Calculations with HSE06 in VASP 6.6.1 give the minimum direct gap, Debye temperature, elastic constant C12 and elastic constant C33 of the 9 crystals of two elements collected in the table.

| crystal | minimum direct gap (eV) | elastic Debye temperature (K) | C12 (GPa) | C33 (GPa) |
|---|---|---|---|---|
| SnO2 (I-42d) | 4.135 | 179.6 | 2 | 22.48 |
| CdS (wurtzite) | 2.197 | 226.9 | 50 | 94.77 |
| InP (wurtzite) | 1.474 | 308.8 | 46 | 137.50 |
| SiSn (P6_3mc) | 1.034 | 343.1 | 39 | 143.51 |
| ZnO (wurtzite) | 2.473 | 421.4 | 121 | 217.54 |
| SiGe (P6_3mc) | 1.468 | 480.2 | 46 | 198.15 |
| SiO2 (I-42d) | 7.587 | 505.6 | -47 | 94.97 |
| GaN (wurtzite) | 3.247 | 643.1 | 131 | 396.29 |
| SiC (P6_3mc) | 4.413 | 1190.4 | 115 | 581.62 |

No crystal in the table exceeds GaN in elastic constant C12, which reaches 131 GPa there, and none falls below SiO2, at -47 GPa. By and large, elastic constant C12 and elastic constant C33 rise together in this table, with a higher elastic constant C12 usually meaning a higher elastic constant C33. An exception is CdS: its elastic constant C12 is higher than that of SiSn (50 GPa against 39 GPa), yet its elastic constant C33 is lower (94.77 GPa against 143.51 GPa).